## Table of crystals that contain oxygen with their degree of spin polarisation near the Fermi level, net spin moment per atom and density of states near the Fermi level

Calculations with r2SCAN, run in the unnamed plane-wave code, provide the degree of spin polarisation near the Fermi level, net spin moment per atom and density of states near the Fermi level of the 16 crystals that contain oxygen in the table below. We use crystal structures that PBEsol relaxed beforehand. The mean atomic mass in the table follows from the formula rather than from the calculations.

```
crystal           structure  degree of spin polarisation (%)  mean atomic mass (u)  net moment per atom (μB)  DOS within 0.2 eV of the Fermi level (states/eV per atom)
Sc2AlFeO6             Fm-3m                               99                    27                       0.1                                                      0.337
VO2                  rutile                              100                    28                       0.3                                                      0.432
VMnO4                  Cmmm                               98                    28                       0.7                                                      0.250
NbVO4                  Cmmm                               83                    35                       0.3                                                      0.406
Y2AlCoO6              P-6m2                              100                    36                       0.4                                                      0.314
Y2CrCoO6              P-6m2                               44                    38                       0.7                                                      0.530
VWO5                   Amm2                               85                    45                       0.1                                                      0.217
Ba2MnCrO6            P4/mmm                              100                    48                       0.5                                                      0.369
Ba2CrNiO6            P4/mmm                               69                    48                       0.2                                                      0.403
Ba2MnFeO6            P4/mmm                               82                    48                       0.7                                                      0.104
GaFe2BiO6                R3                               19                    49                       1.0                                                      0.323
RuWO5                  I4mm                               41                    52                       0.2                                                      0.359
BiFeO3                  R3c                               28                    63                       0.9                                                      0.300
MgCoPb2O4            P4/mmm                               18                    70                       0.1                                                      0.275
RuPbO3     cubic perovskite                               49                    71                       0.4                                                      0.278
FeHgPb2O4            P4/mmm                               12                    92                       0.4                                                      0.108
```

- Crystals with a higher mean atomic mass mostly have a lower degree of spin polarisation near the Fermi level.
- Compare Ba2MnCrO6 with NbVO4: the mean atomic mass is 48 u for Ba2MnCrO6 and 35 u for NbVO4, while the degree of spin polarisation near the Fermi level is 100 % and 83 %. So the crystal with the higher mean atomic mass here has the higher degree of spin polarisation near the Fermi level.
- The mean degree of spin polarisation near the Fermi level is 26 % among the 3 crystals that contain lead, compared with 73 % among the others.